## Electron affinity, ionisation energy and band gap of sheets that contain tin

For 13 sheets that contain tin, the electron affinity, ionisation energy and band gap were calculated at the LDA level using GPAW 26.7.0. The results are collected in the following table. These calculations start from structures relaxed with r2SCAN+rVV10.

```
crystal	form	electron affinity (eV)	ionisation energy (eV)	band gap (eV)
GeSnSb4Te8	2 layers	4.27	4.7	0.44
SnTe	3 layers	3.83	4.4	0.53
GeSnBi4Te8	2 layers	4.33	5.0	0.63
SnBiSbTe4	single layer	4.56	5.2	0.65
PtSnSe4	2 layers	4.87	5.7	0.82
GeSnSeS	2 layers	4.19	5.1	0.87
Sn2TeSe	single layer	3.60	4.5	0.94
SnSe	single layer	3.67	4.7	1.02
SnPS3	3 layers	4.45	5.9	1.46
MgSnP2S6	2 layers	4.11	5.8	1.69
SnO	single layer	3.14	5.7	2.52
HfSnO3	single layer	2.32	5.7	3.41
SnPHO3	2 layers	2.44	6.0	3.58
```

At one end of the ionisation energy range stands SnPHO3 with 6.0 eV. At the other end stands SnTe with 4.4 eV. A larger band gap mostly goes with a higher ionisation energy in this table. The trend does not hold for every pair. SnSe has the larger band gap (1.02 eV against 0.65 eV), yet its ionisation energy is lower than that of SnBiSbTe4 (4.7 eV against 5.2 eV). Averaged over the 3 crystals that contain phosphorus, the ionisation energy is 5.9 eV, compared with 5.1 eV for the remaining crystals.